Substitution energy and distance to the site's neighbours across a set of tellurium-doped crystals

The table lists the substitution energy and distance to the site's neighbours of 13 tellurium-doped crystals, all calculated with PET-OMat-S in UPET 0.3.1.

```
crystal	crystal structure	defect	substitution energy (eV)	mean distance to neighbours (Å)
Ni3Sn2S2	R-3m	Te-doped, cell of 28 atoms	1.0	2.4815
AlBSb2	P3m1	Te-doped, cell of 36 atoms	0.6	2.6078
PtSnS	P2_13	Te-doped, cell of 24 atoms	0.7	2.6702
Ga3SbAsP	P3m1	Te-doped, cell of 24 atoms	-0.2	2.7223
GaAs	zinc blende	Te-doped, cell of 32 atoms	0.3	2.7314
MgHgSe2	R3m	Te-doped, cell of 28 atoms	0.6	2.8062
Nb3Se4	P6_3/m	Te-doped, cell of 42 atoms	1.1	2.8319
InS	–	Te-doped, sheet, cell of 36 atoms	0.5	2.8395
ZnSb	Pbca	Te-doped, cell of 32 atoms	-0.3	2.8857
In2SbAs	P3m1	Te-doped, cell of 36 atoms	-0.5	2.9539
CdSe	rock salt	Te-doped, cell of 54 atoms	0.5	2.9824
NaCl	Immm	Te-doped, +0.75% biaxial strain in the (110) plane, cell of 32 atoms	4.0	3.0074
CsBr	I4/mmm	Te-doped, −1.5% biaxial strain in the (001) plane, cell of 32 atoms	2.9	3.7104
```

Plot substitution energy against distance to the site's neighbours for this set and you get a scatter without an obvious trend. The mean distance to the site's neighbours is 2.6637 Å for the 3 crystals that contain sulfur and 2.9239 Å for all the others.

All defects here are neutral. Their energies are for atoms exchanged with the pure elements.